Distance to the site's neighbours, substitution energy and change in volume per atom of lead-doped crystals

I calculated the distance to the site's neighbours, substitution energy and change in volume per atom of 10 lead-doped crystals with PBE+D3(BJ), using the unnamed code, and the values are collected in the table below.

| crystal | crystal structure | defect | mean distance to neighbours (Å) | substitution energy (eV) | change in volume (%) |
|---|---|---|---|---|---|
| Al8Se7S | Cm | Pb-doped, cell of 32 atoms | 2.78 | 1.888 | 1.231 |
| InTe | P6_3/mmc | Pb-doped, cell of 32 atoms | 3.00 | 0.868 | 0.635 |
| BiSbTe2Se | P1 | Pb-doped, cell of 30 atoms | 3.09 | 0.049 | -0.483 |
| SbI3 | R-3 | Pb-doped, −0.5% biaxial strain in the (0001) plane, cell of 32 atoms | 3.16 | 0.015 | -0.102 |
| As2Te3 | C2/m | Pb-doped, cell of 30 atoms | 3.11 | 0.010 | 1.441 |
| GaIn3Te2Se2 | P3m1 | Pb-doped, cell of 32 atoms | 2.96 | 1.041 | 0.978 |
| Ga2In2Se3S | P3m1 | Pb-doped, +1% biaxial strain in the (0001) plane, cell of 32 atoms | 2.84 | 1.337 | 0.856 |
| Ga3InSe3S | P3m1 | Pb-doped, +2% biaxial strain in the (0001) plane, cell of 32 atoms | 2.78 | 1.377 | 0.773 |
| Ga3InSe2S2 | P3m1 | Pb-doped, cell of 32 atoms | 2.70 | 1.569 | 1.337 |
| Ga3InS4 | P3m1 | Pb-doped, cell of 32 atoms | 2.69 | 1.674 | 1.233 |

There is a loose tendency for crystals with a higher substitution energy to have a smaller distance to the site's neighbours. Compare Pb-doped Al8Se7S with Pb-doped Ga3InSe2S2. The substitution energy of Pb-doped Al8Se7S is 1.888 eV, that of Pb-doped Ga3InSe2S2 1.569 eV, but the distance to the site's neighbours of Pb-doped Al8Se7S, 2.78 Å, is larger than that of Pb-doped Ga3InSe2S2, 2.70 Å.

Among the 5 crystals that contain sulfur, the mean substitution energy is 1.569 eV, compared with 0.397 eV for the remaining ones. I get the highest substitution energy for Pb-doped Al8Se7S (1.888 eV) and the lowest substitution energy for Pb-doped As2Te3 (0.010 eV).